This table holds calculated formation energy and band gap for 6 crystals of three elements. The method is PBE+D3(BJ), the unnamed program.

```
crystal         formation energy (eV/atom)  band gap (eV)
Bi2I5Br (Cm)                       −0.8169          2.171
HgPbI4 (R-3m)                      −0.7289          1.180
InCuBr4 (P2/m)                     −0.7761          0.363
PtTeS (Cm)                         −0.3601          0.000
InB5P6 (Amm2)                       0.2900          0.000
WTeS (P-6m2)                       −0.4370          0.000
```

A higher formation energy tends to go with a smaller band gap. Exceptions exist. For HgPbI4, the formation energy is −0.7289 eV/atom and the band gap 1.180 eV, for InCuBr4 they are −0.7761 eV/atom and 0.363 eV, so the formation energy of HgPbI4 is higher while its band gap is larger.